## Table of longitudinal speed of sound and density for crystals that contain rubidium

Using SevenNet 0.13.0 at the SevenNet-0+D3(BJ) level, the longitudinal speed of sound and density were obtained for 14 crystals that contain rubidium. They are listed below. Calculations of this sort leave open whether all these crystals can be made. Some have so far existed only on paper.

```
crystal	structure	longitudinal speed of sound (km/s)	density (g/cm³)
RbKS	P4/nmm	3.5	2.63
Rb2BaMgP2O8	P-3m1	5.2	4.41
RbBF4	Cmcm	2.8	2.65
Rb2NiO2	I4/mmm	3.2	3.87
RbK2Nb3O9	P3m1	5.7	4.80
RbKNiO2	Cmcm	3.7	3.39
Rb3KNi2O4	Amm2	3.5	3.63
RbKMnF4	I4mm	4.3	3.45
RbK3Na4Te4	P-43m	2.6	2.87
RbK3Ni2O4	Amm2	3.9	3.12
Rb2KNb3O9	P3m1	5.4	5.11
CsRbS	P4/nmm	2.5	3.55
CsRbPtI6	F-43m	1.8	5.53
Rb2K3Cl5	C2/m	3.6	2.74
```

The highest density belongs to CsRbPtI6 (5.53 g/cm³) and the lowest to RbKS (2.63 g/cm³). Across this table, the longitudinal speed of sound gives no clear guide to the density.